We calculated the band gap, electron affinity and ionisation energy of 7 films with (111) faces with HSE06@PBE, using GPAW 26.7.0. The table collects the results. Structure relaxation was done separately, with PBE.

```
crystal        crystal structure    film  band gap (eV)  electron affinity (eV)  ionisation energy (eV)
CaF2(111)               fluorite   9.6 Å           8.64                   1.199                     9.8
SrF2(111)               fluorite  13.5 Å           8.34                   1.136                     9.5
BaF2(111)               fluorite  10.8 Å           8.04                   0.959                     9.0
PbF2(111)               fluorite   3.5 Å           5.02                   3.065                     8.1
Cs2SnCl6(111)              Fm-3m  18.6 Å           4.04                   3.844                     7.9
K2PdCl6(111)               Fm-3m  17.2 Å           2.46                   5.402                     7.9
K2PtBr6(111)               Fm-3m  18.3 Å           2.27                   4.823                     7.1
```

The ionisation energy ranges from 7.1 eV for K2PtBr6(111) up to 9.8 eV for CaF2(111). Crystals with a higher ionisation energy mostly have a larger band gap too.